## Effective electron mass and minimum direct gap of crystals that contain gallium

For 13 crystals that contain gallium, effective electron mass and minimum direct gap were calculated with PBE+D3(BJ) in CP2K 2026.2 and are tabulated below. All crystal structures had been relaxed with PBE prior to these calculations. The column of mean atomic mass follows directly from each formula.

<table>
<tr><th>crystal</th><th>electron mass (mₑ)</th><th>minimum direct gap (eV)</th><th>mean atomic mass (u)</th></tr>
<tr><td>AlGaO3 (Cm)</td><td>0.31</td><td>3.1</td><td>28.94</td></tr>
<tr><td>ZnAlGaO4 (R3m)</td><td>0.25</td><td>1.7</td><td>32.30</td></tr>
<tr><td>Ga3AlN4 (Pm)</td><td>0.20</td><td>2.2</td><td>36.52</td></tr>
<tr><td>Al2GaAsN2 (P2_1)</td><td>0.18</td><td>2.0</td><td>37.77</td></tr>
<tr><td>AlGa5N6 (Cm)</td><td>0.19</td><td>2.1</td><td>38.30</td></tr>
<tr><td>K3GaP2 (C2/c)</td><td>0.33</td><td>1.4</td><td>41.49</td></tr>
<tr><td>ZnGa4CdO8 (C2/m)</td><td>0.18</td><td>0.7</td><td>41.76</td></tr>
<tr><td>Al2GaInS6 (R3)</td><td>0.13</td><td>1.3</td><td>43.09</td></tr>
<tr><td>Ga2Cd3SnO8 (Cm)</td><td>0.13</td><td>0.4</td><td>51.67</td></tr>
<tr><td>AlGa3In3P7 (R3m)</td><td>0.08</td><td>0.7</td><td>56.96</td></tr>
<tr><td>Al4Ga3As7 (R3m)</td><td>0.06</td><td>0.8</td><td>60.11</td></tr>
<tr><td>Ga2In2SeS3 (Pm)</td><td>0.48</td><td>1.6</td><td>68.03</td></tr>
<tr><td>GaIn4P5 (R3m)</td><td>0.04</td><td>0.3</td><td>68.39</td></tr>
</table>

Extremes of effective electron mass: Ga2In2SeS3 at 0.48 mₑ and GaIn4P5 at 0.04 mₑ. Minimum direct gap and effective electron mass tend to increase together across the table. One departure: Ga3AlN4 exceeds Ga2In2SeS3 in minimum direct gap (2.2 eV against 1.6 eV), while its effective electron mass of 0.20 mₑ is smaller than the 0.48 mₑ of Ga2In2SeS3. The trend also fails for AlGa5N6 versus K3GaP2, where the larger minimum direct gap of AlGa5N6 (2.1 eV vs. 1.4 eV) is accompanied by a smaller effective electron mass (0.19 mₑ vs. 0.33 mₑ).